### Results for crystals that contain silicon: Poisson's ratio, elastic constant C11, elastic constant C13 and density

The following table contains the calculated Poisson's ratio, elastic constant C11, elastic constant C13 and density for 8 crystals that contain silicon. All values were obtained with SevenNet-l3i5+D3(BJ) in SevenNet 0.13.0.

| crystal | structure | Poisson's ratio | C11 (GPa) | C13 (GPa) | density (g/cm³) |
|---|---|---|---|---|---|
| ZrHfSiGeO8 | I-4 | 0.329 | 378.14 | 157 | 6.77 |
| NbInSiGeO8 | I-4m2 | 0.338 | 341.47 | 145 | 5.35 |
| Zr2SiGeO8 | I-4m2 | 0.320 | 366.15 | 144 | 4.91 |
| ZnSiN2 | R3m | 0.310 | 337.83 | 110 | 4.81 |
| Sr3TaAl3Si2O14 | P321 | 0.286 | 154.97 | 76 | 4.52 |
| ZrSi4C5 | R3m | 0.394 | 334.43 | 96 | 3.84 |
| TiSi4C5 | R3m | 0.357 | 338.85 | 78 | 3.40 |
| SiGeS4 | P-4m2 | 0.259 | 135.51 | 11 | 2.94 |

- Of the crystals in the table, ZrHfSiGeO8 had the highest density (6.77 g/cm³) and SiGeS4 the lowest density (2.94 g/cm³).
- In most cases, a higher elastic constant C13 was accompanied by a higher density.
- An exception was ZrSi4C5, whose elastic constant C13 of 96 GPa exceeded the 76 GPa of Sr3TaAl3Si2O14, while its density of 3.84 g/cm³ was lower than the 4.52 g/cm³ of Sr3TaAl3Si2O14.
- The mean density was 5.39 g/cm³ among the 4 crystals that contain oxygen and 3.75 g/cm³ among those that did not.